For 11 crystals that contain arsenic, the density of states near the Fermi level and maximum zone-centre phonon frequency without LO shift below were calculated with r2SCAN in the unnamed code.

| crystal | DOS within 0.2 eV of the Fermi level (states/eV per atom) | max. phonon at Γ, no LO shift (cm⁻¹) |
|---|---|---|
| GaInAs2N4 (P3m1) | 0.113 | 634.44 |
| Ga3InBAs5 (R3m) | 0.026 | 632.84 |
| In2AsN (R3m) | 0.162 | 485.72 |
| As2SeO2 (I4/mmm) | 0.040 | 443.85 |
| Al2AsP (R-3m) | 0.287 | 333.97 |
| Cu3AsS4 (P-43m) | 0.277 | 325.45 |
| NiAs (NiAs type) | 0.488 | 283.10 |
| ZrAs (P6_3/mmc) | 0.329 | 259.76 |
| Cu2AgAsSe4 (I-42m) | 0.086 | 239.04 |
| In2AsP (R-3m) | 0.512 | 217.89 |
| WAs2 (I4/mmm) | 0.687 | 196.58 |

Where the density of states near the Fermi level is higher, the maximum zone-centre phonon frequency without LO shift tends to be lower. Al2AsP breaks this tendency: its density of states near the Fermi level is higher than that of Cu2AgAsSe4 (0.287 states/eV per atom against 0.086 states/eV per atom), yet its maximum zone-centre phonon frequency without LO shift is higher (333.97 cm⁻¹ against 239.04 cm⁻¹). Likewise, GaInAs2N4 has a higher density of states near the Fermi level than As2SeO2, 0.113 states/eV per atom compared with 0.040 states/eV per atom, and still its maximum zone-centre phonon frequency without LO shift is higher, 634.44 cm⁻¹ compared with 443.85 cm⁻¹. The density of states near the Fermi level ranges from 0.026 states/eV per atom for Ga3InBAs5 to 0.687 states/eV per atom for WAs2.